Computed band gap, minimum optical phonon frequency, shear modulus and elastic constant C33, crystals of space group I-4m2

The table below lists the band gap, minimum optical phonon frequency, shear modulus and elastic constant C33 of 11 crystals of space group I-4m2, which I calculated with PBEsol in VASP.

```
crystal,band gap (eV),min. optical phonon at Γ (cm⁻¹),shear modulus (GPa),C33 (GPa)
Zn3TeS2,1.12,57.27,29.16,88.17
TiSi2SnO8,2.79,138.69,96.97,450.02
Zn2CdSe3,0.85,47.67,22.74,80.55
ZrSi2SnO8,2.81,129.10,94.94,449.59
GaIn2AsP2,0.38,53.69,34.37,100.34
Al3Ga2As4P,1.12,60.01,42.14,111.18
In5As2P3,0.15,32.70,29.82,87.69
Al2InAsP2,1.41,78.49,38.72,108.13
TiBN2Cl,1.30,167.99,30.33,308.15
HfSi2SnO8,2.87,134.57,99.85,463.14
Ga5SbP4,0.68,52.18,46.67,119.80
```

I get the highest elastic constant C33 for HfSi2SnO8, at 463.14 GPa, and the lowest elastic constant C33 for Zn2CdSe3, at 80.55 GPa. As a rule in this table, a higher shear modulus goes together with a higher elastic constant C33. Al3Ga2As4P and TiBN2Cl go against this. Al3Ga2As4P has the higher shear modulus of the two, 42.14 GPa compared with 30.33 GPa, but its elastic constant C33, 111.18 GPa, is lower than the 308.15 GPa of TiBN2Cl. Taking only the 3 crystals that contain silicon, I get a mean elastic constant C33 of 454.25 GPa, against 125.50 GPa for all other entries.